We calculated the gap between filled and empty levels, distance to the site's neighbours and maximum atomic spin moment of 7 manganese-doped crystals that contain nitrogen with r2SCAN+rVV10, using the unnamed plane-wave code, and collected the results in the table below.

| crystal | crystal structure | defect | gap between filled and empty levels (eV) | mean distance to neighbours (Å) | max. spin moment of an atom (μB) |
|---|---|---|---|---|---|
| YGa2N3 | P3m1 | Mn-doped, cell of 24 atoms | 0.0 | 2.0112 | 3.3 |
| InN | wurtzite | Mn-doped, cell of 36 atoms | 0.0 | 1.9922 | 3.4 |
| GaN | zinc blende | Mn-doped, cell of 32 atoms | 0.0 | 1.9753 | 3.5 |
| AlN | zinc blende | Mn-doped, cell of 54 atoms | 0.0 | 1.9644 | 3.4 |
| Ge3N4 | P6_3/m | Mn-doped, cell of 42 atoms | 0.4 | 1.8467 | 2.5 |
| Si3N4 | P6_3/m | Mn-doped, cell of 42 atoms | 0.5 | 1.8324 | 2.4 |
| Si2N2O | Cmc2_1 | Mn-doped, cell of 40 atoms | 1.0 | 1.8223 | 2.5 |

A larger distance to the site's neighbours was, as a rule, accompanied by a smaller gap between filled and empty levels.